Collected below are the band gaps of 9 crystals that contain gallium, obtained from TPSS calculations carried out with VASP. For the structures themselves, a prior relaxation with PBEsol was used. Strictly speaking, the mean atomic mass is not an outcome of the calculations but a consequence of the composition given by the formula.

| crystal | band gap (eV) | mean atomic mass (u) |
|---|---|---|
| Al3Ga2BSb6 (Cm) | 0.768 | 80 |
| GaIn2TlSb4 (Pm) | 0.000 | 124 |
| Ga3In2As4P (I-4m2) | 0.355 | 77 |
| GaNi3Ag3Bi (Pmm2) | 0.000 | 97 |
| Ga2CuAgSe4 (I-4) | 0.268 | 78 |
| GaInTeSe (Cm) | 0.000 | 98 |
| AlGaSbAs (Pmm2) | 0.257 | 73 |
| GaInSb2 (P-4m2) | 0.000 | 107 |
| Y3Sc6GaN10 (Pm) | 0.325 | 37 |

The table shows a general tendency for the band gap to decrease with increasing mean atomic mass, even if individual crystals depart from it. Counter to this trend, the mean atomic mass of Al3Ga2BSb6 (80 u) is higher than that of AlGaSbAs (73 u), and yet the band gap of Al3Ga2BSb6 (0.768 eV) is larger than that of AlGaSbAs (0.257 eV).